## Density of states near the Fermi level, maximum zone-centre phonon frequency without LO shift and mean nearest-neighbour distance of crystals of space group P6_3/mmc

The table below lists density of states near the Fermi level, maximum zone-centre phonon frequency without LO shift and mean nearest-neighbour distance for 9 crystals of space group P6_3/mmc, all calculated with LDA in VASP.

| crystal | DOS within 0.2 eV of the Fermi level (states/eV per atom) | max. phonon at Γ, no LO shift (cm⁻¹) | mean nearest-neighbour distance (Å) |
|---|---|---|---|
| Pd | 2.08 | 238.22 | 2.709 |
| TaSi | 0.81 | 471.45 | 2.463 |
| Na2MgCd | 0.50 | 206.79 | 3.009 |
| Na2MgZn | 0.49 | 212.37 | 2.917 |
| Na2MgHg | 0.48 | 211.09 | 2.963 |
| Al | 0.40 | 317.14 | 2.817 |
| NaIn2 | 0.31 | 167.84 | 2.987 |
| Cu | 0.30 | 273.58 | 2.492 |
| TiGe | 0.27 | 339.91 | 2.479 |

Of the crystals listed, TaSi has the highest maximum zone-centre phonon frequency without LO shift, 471.45 cm⁻¹, and NaIn2 the lowest, 167.84 cm⁻¹. In most cases, a crystal whose mean nearest-neighbour distance is larger has a lower maximum zone-centre phonon frequency without LO shift. Na2MgCd runs against this tendency: its mean nearest-neighbour distance of 3.009 Å is larger than that of NaIn2 (2.987 Å), yet its maximum zone-centre phonon frequency without LO shift, 206.79 cm⁻¹, is higher than the 167.84 cm⁻¹ of NaIn2. A mean maximum zone-centre phonon frequency without LO shift of 199.52 cm⁻¹ holds for the 4 crystals that contain sodium. For the remaining crystals it is 328.06 cm⁻¹. Down one group of the periodic table, with only one element changed, the maximum zone-centre phonon frequency without LO shift does not change in one direction: Na2MgZn 212.37 cm⁻¹, Na2MgCd 206.79 cm⁻¹, Na2MgHg 211.09 cm⁻¹.